# Band gaps computed for crystals of space group P3m1

10 crystals of space group P3m1 were calculated with TASK in GPAW 26.7.0. The table gives their band gaps. The crystal structures had been relaxed with LDA before these calculations. Mean atomic mass needs no calculation. The formula fixes it.

```
crystal   band gap (eV)  mean atomic mass (u)
Pb3TeSeS          1.229                143.37
Hg6SeS5           0.287                120.23
Cd6SeS5           2.320                 76.14
Zn6SeS5           3.503                 52.63
LiBSe2            0.923                 43.92
InAlN2            2.005                 42.45
Mg6SeS5           5.060                 32.09
Si7PbC8           0.599                 31.24
GaAlN2            4.414                 31.18
GaB2PN2           0.974                 25.06
```

In this set, band gap shows no clear dependence on mean atomic mass. A pair close in mean atomic mass is Si7PbC8 and GaAlN2 (31.24 u, 31.18 u). Their band gaps are 0.599 eV and 4.414 eV.